## Computed formation energy, density, Debye temperature and shear modulus of crystals that contain hafnium

Listed here are 15 crystals that contain hafnium together with their formation energy, density, Debye temperature and shear modulus, each obtained from a SevenNet-0 calculation in SevenNet.

```
crystal	formation energy (eV/atom)	density (g/cm³)	elastic Debye temperature (K)	shear modulus (GPa)
Mg4HfTiO8 (P222_1)	-3.000	4.649	545.96	64
BaNaHfNbO6 (F-43m)	-2.925	6.299	494.55	81
HfSiGeSnO8 (P2)	-2.270	6.936	550.00	91
ZrHf3Se8 (Pmm2)	-1.151	7.389	179.68	17
ZrHf2TiSi4 (Pm)	-0.848	7.500	372.83	62
Hf2SiSnO8 (Pmmm)	-2.716	7.578	517.80	93
HfTi2C3 (P-3m1)	-0.909	7.764	633.49	141
Hf2TiNbO8 (P1)	-3.144	7.766	460.81	75
ZrHfGe2 (P4/mmm)	-0.669	8.423	235.22	31
HfTiMo2N4 (Pmm2)	-0.957	9.374	477.92	91
Zr3Hf2N5 (I4/mmm)	-1.742	9.650	465.49	98
HfO2 (fluorite)	-3.509	10.697	472.02	106
LuZrHf2 (Pmm2)	0.060	10.765	114.90	10
HfNbRu2Mo4 (P4/mmm)	-0.134	10.955	188.13	22
ZrHf3N4 (Imm2)	-1.744	11.968	439.23	108
```

At 141 GPa, the shear modulus of HfTi2C3 is the highest listed, whereas that of LuZrHf2, at 10 GPa, is the lowest. The shear modulus and the Debye temperature move largely in step, and a higher Debye temperature is found mostly among the crystals whose shear modulus is higher. Compare ZrHf3N4 with Mg4HfTiO8. The former has the higher shear modulus, 108 GPa against 64 GPa, but its Debye temperature is lower, 439.23 K against 545.96 K. HfO2 is also an exception when set beside HfSiGeSnO8, because its shear modulus of 106 GPa is higher than the 91 GPa of HfSiGeSnO8 while its Debye temperature of 472.02 K is lower than the 550.00 K of HfSiGeSnO8.

Calculations of this kind do not show whether all of these crystals can actually be made, and some of them exist only on paper.